Computed minimum direct gaps of crystals of two elements

For 16 crystals of two elements, the minimum direct gaps were calculated with HSE06@PBE using GPAW, and the results are collected in the table. All structures used here had first been relaxed with r2SCAN. The mean atomic mass was taken from the chemical formula and was not calculated.

```
crystal,mean atomic mass (u),minimum direct gap (eV)
AuCl (I4_1/amd),116.21,2.4
WSe3 (P-42_1m),105.19,1.8
BaS (NiAs type),84.70,3.4
PbF2 (P4_12_12),81.73,5.5
HfO2 (rutile),70.16,5.8
BaO2 (I4/mmm),56.44,3.9
Ca2Ge (Pnma),50.93,0.8
GaP (zinc blende),50.35,2.7
GaP (R-3m),50.35,1.9
GeC (R-3m),42.32,2.6
Si7Sn (P-43m),39.41,0.7
Si3Ge (P3m1),39.22,1.3
Ge3N4 (P6_3/m),39.13,3.6
GeO2 (P6_422),34.88,5.3
Na3P (P6_3/mmc),24.99,1.2
SiC3 (P-4m2),16.03,2.9
```

Of the crystals in the table, HfO2 had the largest minimum direct gap, at 5.8 eV, and Si7Sn the smallest minimum direct gap, at 0.7 eV. No clear connection between the minimum direct gap and the mean atomic mass was found in this set. Averaged over the 3 crystals that contain oxygen, the minimum direct gap was 5.0 eV. For the other crystals, the mean was 2.4 eV.